Below are 10 point defects in crystals that contain silicon with their distance to the site's neighbours and density of states near the Fermi level. All values come from LDA calculations run in CP2K.

| crystal | crystal structure | defect | mean distance to neighbours (Å) | DOS within 0.4 eV of the Fermi level (states/eV per atom) |
|---|---|---|---|---|
| Si3Ge2C | P3m1 | 16.7% Ga, +2.25% biaxial strain in the (0001) plane | 2.274 | 0.203 |
| Al2CoNi4Si3 | Amm2 | 12.5% Ag | 2.651 | 0.381 |
| Si5Sn | P-3m1 | B-doped, cell of 36 atoms | 2.163 | 0.077 |
| SiGeSn2 | P3m1 | As-doped, cell of 32 atoms | 2.664 | 0.180 |
| SiC | Cm | B-doped, cell of 30 atoms | 1.890 | 0.076 |
| Si5C3 | Pm | Bi-doped, cell of 32 atoms | 2.223 | 0.174 |
| Si2GeC | P3m1 | 25% B | 2.009 | 0.155 |
| Si7Ge3C4 | R3m | 25% P | 2.250 | 0.241 |
| Si4C | I-4m2 | 6.25% Sb | 2.466 | 0.147 |
| Ti2SiGe | Pmma | 25% Sb | 2.691 | 0.722 |

The distance to the site's neighbours and the density of states near the Fermi level tend to rise together: where the distance to the site's neighbours is larger, the density of states near the Fermi level is usually higher. The tendency does not hold for As-doped SiGeSn2 and Si7Ge3C4 with 25% P. With a distance to the site's neighbours of 2.664 Å against 2.250 Å, As-doped SiGeSn2 still has a density of states near the Fermi level of 0.180 states/eV per atom, which is lower than the 0.241 states/eV per atom of Si7Ge3C4 with 25% P. Likewise, Si4C with 6.25% Sb has a larger distance to the site's neighbours than Bi-doped Si5C3 (2.466 Å against 2.223 Å) but a density of states near the Fermi level that is lower (0.147 states/eV per atom against 0.174 states/eV per atom). At the two ends of the distance to the site's neighbours range are Ti2SiGe with 25% Sb, with 2.691 Å, and B-doped SiC, with 1.890 Å. The distance to the site's neighbours hardly separates As-doped SiGeSn2 (2.664 Å) from Ti2SiGe with 25% Sb (2.691 Å). The density of states near the Fermi level does, at 0.180 states/eV per atom against 0.722 states/eV per atom.